### Results for crystals of space group P6_3/mmc that contain selenium: volume per atom and formation energy

The table below contains 8 crystals of space group P6_3/mmc that contain selenium, together with their volume per atom and formation energy as calculated in UPET with PET-MAD-S 1.6. Unlike the other columns, the mean atomic mass is not calculated but taken from the formula.

```
crystal,volume per atom (Å³),formation energy (eV/atom),mean atomic mass (u)
BaZrSe3,28.859,-1.8986,93
Cs2Se,40.954,-1.2657,115
CdSe,27.427,-0.6821,96
NaAuSe,23.016,-0.6487,100
LiAuSe,20.278,-0.5486,94
GaInSe3,24.893,-0.5001,84
CuSe,19.934,-0.1834,71
HgSe,29.695,-0.1668,140
```

On the whole, a larger volume per atom goes together with a higher mean atomic mass in this table. An exception is found in BaZrSe3 and NaAuSe: although the volume per atom of BaZrSe3 is larger (28.859 Å³ against 23.016 Å³), its mean atomic mass is lower than that of NaAuSe (93 u against 100 u). The volume per atom ranges from 19.934 Å³ for CuSe to 40.954 Å³ for Cs2Se.